The table lists the band gaps of 16 crystals of space group Pm, calculated with LDA in GPAW. Structural relaxation was done separately, with PBEsol, before these calculations. The column with the mean atomic mass follows from the formula alone.

| crystal | band gap (eV) | mean atomic mass (u) |
|---|---|---|
| AlGaIn6P8 | 0.6 | 64.59 |
| GaIn2BN4 | 0.8 | 45.78 |
| NbNi2PtSi4 | 0.0 | 64.71 |
| SiGe5N8 | 2.5 | 35.95 |
| CoPt3SiGe3 | 0.0 | 111.27 |
| Cu4BiAs3S4 | 0.0 | 68.01 |
| AlGa2BN4 | 3.1 | 29.16 |
| MgGeO2 | 1.8 | 32.23 |
| NiRu3Si3Ge | 0.0 | 64.85 |
| GaIn2BAs4 | 0.0 | 76.23 |
| Zr3HfSi4 | 0.0 | 70.56 |
| GaIn2BP4 | 0.2 | 54.26 |
| Ta2Nb2Si3Ge | 0.0 | 88.07 |
| ScAl2InN4 | 2.3 | 33.72 |
| Al3GaO6 | 2.8 | 24.67 |
| BaPb3S4O12 | 3.6 | 53.96 |

Along GaIn2BN4 0.8 eV, GaIn2BP4 0.2 eV, GaIn2BAs4 0.0 eV, where a single element moves down its group, the band gap drops at each step. The mean atomic mass and the band gap tend to run in opposite directions: a higher mean atomic mass usually comes with a smaller band gap. BaPb3S4O12 and MgGeO2 run against this tendency. The mean atomic mass is 53.96 u for BaPb3S4O12 and 32.23 u for MgGeO2, but the band gap of BaPb3S4O12, 3.6 eV, is larger than that of MgGeO2, 1.8 eV. A mean band gap of 2.7 eV is found for the 3 crystals that contain oxygen, against 0.7 eV for the remaining ones. The mean atomic mass hardly distinguishes GaIn2BP4 from BaPb3S4O12, at 54.26 u and 53.96 u. The band gap, at 0.2 eV and 3.6 eV, does. With LDA, calculated band gaps tend to fall below the measured values.